Maximum zone-centre phonon frequency without LO shift, longitudinal speed of sound and minimum optical phonon frequency of crystals of space group R3m that contain tellurium

For each of 11 crystals of space group R3m that contain tellurium, the table gives maximum zone-centre phonon frequency without LO shift, longitudinal speed of sound and minimum optical phonon frequency. These are MACE-MPA-0 results obtained with MACE.

```
crystal       max. phonon at Γ, no LO shift (cm⁻¹)  longitudinal speed of sound (km/s)  min. optical phonon at Γ (cm⁻¹)
Zn2TeS                                       259.6                                3.97                            51.53
Mg2ZnCdTe4                                   254.3                                3.47                            24.54
Zn4Te2SeS                                    280.0                                3.85                            32.29
Mg3Cd2Te2Se3                                 291.1                                3.73                            21.26
Mg4CdTe5                                     249.0                                3.50                            21.99
NaSbTeSe                                     176.8                                3.15                            68.10
CdSnTeS                                      155.1                                2.66                            49.20
ZnCuTeS                                      266.4                                3.73                            52.23
In4CdAs4Te                                   211.8                                3.67                            22.84
Zn5Te2SeS2                                   290.8                                3.99                            29.50
GeTe                                         140.3                                2.96                           109.53
```

The longitudinal speed of sound of Zn5Te2SeS2, 3.99 km/s, is the highest in the table. That of CdSnTeS, 2.66 km/s, is the lowest. Crystals with a higher maximum zone-centre phonon frequency without LO shift mostly have a higher longitudinal speed of sound as well. Compare Mg3Cd2Te2Se3 and Zn2TeS: maximum zone-centre phonon frequency without LO shift 291.1 cm⁻¹ against 259.6 cm⁻¹, longitudinal speed of sound 3.73 km/s against 3.97 km/s. Here the higher maximum zone-centre phonon frequency without LO shift comes with a longitudinal speed of sound that is lower. Crystals that contain zinc (5 of them) average 3.80 km/s in longitudinal speed of sound. The remaining crystals average 3.28 km/s. Calculations of this kind do not determine which crystals can be made. Some of those listed exist only on paper.